Distance to the site's neighbours and substitution energy of phosphorus-doped crystals that contain nitrogen: calculated values

The table below gives the distance to the site's neighbours and substitution energy of 9 phosphorus-doped crystals that contain nitrogen, calculated with LDA in VASP 6.6.1.

```
crystal    crystal structure                                                              defect  mean distance to neighbours (Å)  substitution energy (eV)
AlB5N6                    Cm                                           P-doped, cell of 48 atoms                             1.83                      4.92
Ti2CN                   R-3m                                           P-doped, cell of 28 atoms                             2.29                      1.61
NbW2C2N                 P3m1                                           P-doped, cell of 24 atoms                             2.32                      3.02
TaNbN2                  Pmm2                                           P-doped, cell of 32 atoms                             2.33                      3.48
Ti2Nb2CN3             I4/mmm                                           P-doped, cell of 32 atoms                             2.34                      3.62
TaNb2CN2                  C2  P-doped, +2.4% biaxial strain in the (100) plane, cell of 24 atoms                             2.36                      0.24
ZrHfN2                 P-6m2                                           P-doped, cell of 36 atoms                             2.40                      4.05
Hf3CN2                 P-3m1                                           P-doped, cell of 24 atoms                             2.40                      1.72
ZrBrN                      –                                    P-doped, sheet, cell of 24 atoms                             2.49                      3.55
```

The substitution energy does not follow the distance to the site's neighbours in any clear way here. For P-doped Ti2Nb2CN3 and P-doped TaNb2CN2, the distance to the site's neighbours hardly differs (2.34 Å against 2.36 Å), while the substitution energy differs clearly (3.62 eV against 0.24 eV).

The defects in question are neutral. In computing their energies, atoms are taken to be exchanged with the pure elements.